Computed formation energy, density and elastic constant C11 for crystals of space group P-62m

For 14 crystals of space group P-62m, the table gives the formation energy, density and elastic constant C11 as obtained from PET-OMat-S calculations carried out with UPET. The mean atomic mass is simply obtained from the formula, whereas the other values come from the calculations.

<table>
<tr><th>crystal</th><th>formation energy (eV/atom)</th><th>density (g/cm³)</th><th>C11 (GPa)</th><th>mean atomic mass (u)</th></tr>
<tr><td>Ti3P2S3</td><td>-0.883</td><td>3.69</td><td>219</td><td>38</td></tr>
<tr><td>LiMg10Pb</td><td>-0.021</td><td>2.74</td><td>52</td><td>38</td></tr>
<tr><td>Sc3Al3Ga2Ni</td><td>-0.671</td><td>4.42</td><td>174</td><td>46</td></tr>
<tr><td>MnFeP</td><td>-0.595</td><td>6.94</td><td>299</td><td>47</td></tr>
<tr><td>Fe6SiGe2</td><td>-0.166</td><td>7.61</td><td>224</td><td>56</td></tr>
<tr><td>Ti6Sn2B</td><td>-0.417</td><td>5.81</td><td>202</td><td>59</td></tr>
<tr><td>Ba2NaLiP2</td><td>-0.825</td><td>3.67</td><td>42</td><td>61</td></tr>
<tr><td>Ti3Pt3Si2Ge</td><td>-0.871</td><td>10.25</td><td>254</td><td>95</td></tr>
<tr><td>Zr12MnNiTe4</td><td>-0.538</td><td>7.41</td><td>166</td><td>95</td></tr>
<tr><td>TiWGe</td><td>-0.284</td><td>10.58</td><td>295</td><td>101</td></tr>
<tr><td>TaP</td><td>-0.304</td><td>9.79</td><td>186</td><td>106</td></tr>
<tr><td>PdPtGe</td><td>-0.488</td><td>13.14</td><td>233</td><td>125</td></tr>
<tr><td>HfIrSi</td><td>-1.055</td><td>13.94</td><td>367</td><td>133</td></tr>
<tr><td>Ta6NiGe2</td><td>-0.263</td><td>14.23</td><td>309</td><td>143</td></tr>
</table>

The elastic constant C11 ranges from 42 GPa for Ba2NaLiP2 to 367 GPa for HfIrSi. As a rule, though not always, a crystal with a higher elastic constant C11 also has a higher density. Ti3P2S3 and Zr12MnNiTe4 go against this trend. Ti3P2S3 has the higher elastic constant C11 of the two (219 GPa against 166 GPa), yet its density, 3.69 g/cm³, is lower than that of Zr12MnNiTe4, 7.41 g/cm³.